Below are the distance to the site's neighbours and change in volume per atom of 8 gold-doped crystals that contain sulfur, all calculated with PBE in VASP.

| crystal | crystal structure | defect | mean distance to neighbours (Å) | change in volume (%) |
|---|---|---|---|---|
| Mg2ZnS3 | Immm | Au-doped, cell of 30 atoms | 2.6791 | 2.2 |
| Mg2SnS4 | Pnma | Au-doped, cell of 28 atoms | 2.7044 | 0.8 |
| CdZnS2 | P-4m2 | Au-doped, −1.5% biaxial strain in the (001) plane, cell of 32 atoms | 2.4905 | -0.4 |
| Zn2CdS3 | I-4m2 | Au-doped, cell of 30 atoms | 2.4887 | -0.9 |
| Cd3Hg3Te2SeS3 | P31m | Au-doped, cell of 36 atoms | 2.6304 | -1.1 |
| Mg2Pb4SeS5 | P3m1 | Au-doped, cell of 36 atoms | 2.9262 | -1.3 |
| Zn3HgSeS3 | P3m1 | Au-doped, cell of 32 atoms | 2.5530 | -1.3 |
| Zn2HgSeS2 | P3m1 | Au-doped, cell of 36 atoms | 2.5617 | -1.6 |

No clear link shows up between the distance to the site's neighbours and the change in volume per atom in this set.